For 14 crystals that contain sulfur, the volume per atom, elastic constant C12 and elastic constant C33 given in the table were obtained from SevenNet-l3i5 calculations performed with SevenNet.

```json
[
  {"crystal": "Al4CSN2 (I-42m)", "volume per atom (Å³)": 12.72, "C12 (GPa)": 115.9, "C33 (GPa)": 223},
  {"crystal": "Ir3Sn2S2 (R-3m)", "volume per atom (Å³)": 18.53, "C12 (GPa)": 101.7, "C33 (GPa)": 154},
  {"crystal": "Hf3NbS8 (I-42m)", "volume per atom (Å³)": 20.35, "C12 (GPa)": 161.0, "C33 (GPa)": 151},
  {"crystal": "BaSrTi2S6 (P4/mmm)", "volume per atom (Å³)": 22.34, "C12 (GPa)": 55.8, "C33 (GPa)": 140},
  {"crystal": "ZnCuS2 (P3m1)", "volume per atom (Å³)": 19.00, "C12 (GPa)": 65.3, "C33 (GPa)": 117},
  {"crystal": "ZnBeS2 (I-42d)", "volume per atom (Å³)": 17.07, "C12 (GPa)": 62.9, "C33 (GPa)": 102},
  {"crystal": "Mg3CuS4 (P-6m2)", "volume per atom (Å³)": 20.26, "C12 (GPa)": 65.1, "C33 (GPa)": 95},
  {"crystal": "GeSnS2 (R-3m)", "volume per atom (Å³)": 22.66, "C12 (GPa)": 34.8, "C33 (GPa)": 83},
  {"crystal": "GePb2S3 (P-3m1)", "volume per atom (Å³)": 24.76, "C12 (GPa)": 33.7, "C33 (GPa)": 82},
  {"crystal": "Al3S2 (R32)", "volume per atom (Å³)": 24.45, "C12 (GPa)": 99.4, "C33 (GPa)": 80},
  {"crystal": "ZnIn2S4 (I-4)", "volume per atom (Å³)": 25.01, "C12 (GPa)": 28.5, "C33 (GPa)": 49},
  {"crystal": "Cs3CuS (P6_3/mmc)", "volume per atom (Å³)": 47.95, "C12 (GPa)": 18.2, "C33 (GPa)": 42},
  {"crystal": "RbS3Cl (R3m)", "volume per atom (Å³)": 32.19, "C12 (GPa)": 34.6, "C33 (GPa)": 23},
  {"crystal": "LiGaS2 (P3m1)", "volume per atom (Å³)": 22.12, "C12 (GPa)": 31.2, "C33 (GPa)": 21}
]
```

In general, a higher elastic constant C33 goes along with a higher elastic constant C12 in this set. Not all pairs follow the trend. For BaSrTi2S6, the elastic constant C33 is higher than for Al3S2 (140 GPa against 80 GPa), while the elastic constant C12 of BaSrTi2S6 (55.8 GPa) is lower than that of Al3S2 (99.4 GPa).

A further exception concerns ZnIn2S4 and RbS3Cl: although ZnIn2S4 has the higher elastic constant C33 (49 GPa against 23 GPa), its elastic constant C12 of 28.5 GPa is lower than the 34.6 GPa found for RbS3Cl. Although Ir3Sn2S2 and Hf3NbS8 have nearly the same elastic constant C33 (154 GPa and 151 GPa), their elastic constants C12 differ clearly, at 101.7 GPa and 161.0 GPa.